Calculations with LDA in SIESTA 5.4.2 provided the ionisation energy, effective hole mass and mean nearest-neighbour distance of 6 sheets that contain tungsten, which are summarized in the table below.

<table>
<tr><th>crystal</th><th>form</th><th>ionisation energy (eV)</th><th>hole mass (mₑ)</th><th>mean nearest-neighbour distance (Å)</th></tr>
<tr><td>WMoS4</td><td>single layer</td><td>6.0</td><td>0.5</td><td>2.39</td></tr>
<tr><td>WTe2</td><td>single layer</td><td>4.9</td><td>0.4</td><td>2.72</td></tr>
<tr><td>WSe2</td><td>single layer</td><td>5.5</td><td>0.5</td><td>2.54</td></tr>
<tr><td>W2TeS3</td><td>2 layers</td><td>4.4</td><td>0.6</td><td>2.44</td></tr>
<tr><td>Cu2WS4</td><td>3 layers</td><td>5.8</td><td>2.9</td><td>2.24</td></tr>
<tr><td>WMoSe4</td><td>4 layers</td><td>5.3</td><td>0.9</td><td>2.53</td></tr>
</table>

The mean nearest-neighbour distance ranges from 2.24 Å for Cu2WS4 to 2.72 Å for WTe2. The effective hole mass and the mean nearest-neighbour distance tend to move in opposite directions: a larger effective hole mass usually comes with a smaller mean nearest-neighbour distance. An exception is found in WMoSe4 and WMoS4. The effective hole mass is 0.9 mₑ for WMoSe4 and 0.5 mₑ for WMoS4, so WMoSe4 has the larger effective hole mass, while its mean nearest-neighbour distance, 2.53 Å, is larger than that of WMoS4, 2.39 Å.